## Crystals with the zinc-blende structure: band gap and elastic constant C44

This entry gives band gap and elastic constant C44 for 15 crystals with the zinc-blende structure. The values come from PBEsol calculations in CP2K 2026.2. Mean atomic mass does not depend on the calculations. The formula fixes it.

```
crystal  band gap (eV)  C44 (GPa)  mean atomic mass (u)
MnTe               0.0      14.60                 91.27
CdTe               0.5      20.47                120.00
HgTe               0.0      20.88                164.09
HgSe               0.0      21.48                139.78
CdSe               0.4      22.40                 95.69
CdS                0.9      25.75                 72.23
InSb               0.0      26.13                118.29
CdO                0.0      27.69                 64.20
InAs               0.0      34.17                 94.87
ZrC                0.4      50.35                 51.62
ZnO                0.5      60.98                 40.69
InN                0.0      78.02                 64.41
TaC                0.0      91.09                 96.48
AlN                3.2     177.26                 20.49
GeC                1.6     182.59                 42.32
```

There is a tendency here. Crystals with a higher mean atomic mass usually have a lower elastic constant C44. Compare TaC with CdO. TaC has the higher mean atomic mass (96.48 u against 64.20 u), but its elastic constant C44 is higher (91.09 GPa against 27.69 GPa). The mean atomic mass is almost equal for CdSe (95.69 u) and TaC (96.48 u). The elastic constant C44 is not: 22.40 GPa against 91.09 GPa.